Electron affinity and mean nearest-neighbour distance of sheets that contain sulfur

This table covers electron affinity and mean nearest-neighbour distance for 13 sheets that contain sulfur. The numbers come from calculations. They were run in GPAW with PBE+D3(BJ).

```
crystal                     form  electron affinity (eV)  mean nearest-neighbour distance (Å)
TiSnS4              single layer                   6.302                                2.473
TiSn2Se2S4              2 layers                   5.779                                2.524
Hf3TiS8                 2 layers                   5.597                                2.493
ZrS2                    5 layers                   5.436                                2.555
HfS2          parallel, S over S                   5.234                                2.544
SnSeS                   3 layers                   5.233                                2.639
Sn3Se4S2            single layer                   5.163                                2.645
TiS3                    2 layers                   5.118                                2.255
Bi2Se2S      parallel, Se over S                   5.062                                2.874
Sb2Te2S                 2 layers                   4.466                                2.894
Bi2Te2S     parallel, Te over Te                   4.427                                3.004
Cu2WSe2S2               2 layers                   4.120                                2.298
Ga2SeS              single layer                   3.828                                2.420
```

Bi2Te2S has the largest mean nearest-neighbour distance in the table, at 3.004 Å. TiS3 has the smallest, at 2.255 Å. There is no clear trend between the mean nearest-neighbour distance and the electron affinity. High and low values are mixed.